## Lattice parameter a and density of crystals of space group Pa-3 that contain arsenic

The table below lists lattice parameter a and density for 7 crystals of space group Pa-3 that contain arsenic, all calculated with MACE-MPA-0 in MACE 0.3.16.

| crystal | a (Å) | density (g/cm³) |
|---|---|---|
| AlAs | 7.041 | 3.878 |
| InAs | 7.578 | 5.791 |
| NbAs2 | 6.396 | 6.164 |
| AgAs2 | 6.382 | 6.584 |
| NiAs2 | 5.768 | 7.219 |
| PdAs2 | 6.083 | 7.561 |
| PtAs2 | 6.043 | 10.384 |

Density and lattice parameter a tend to move in opposite directions here: where the density is higher, the lattice parameter a is mostly smaller. Not every pair follows it. For InAs the density is 5.791 g/cm³ and for AlAs it is 3.878 g/cm³, but the lattice parameter a of InAs (7.578 Å) is larger than that of AlAs (7.041 Å). The lattice parameter a runs from 5.768 Å for NiAs2 up to 7.578 Å for InAs.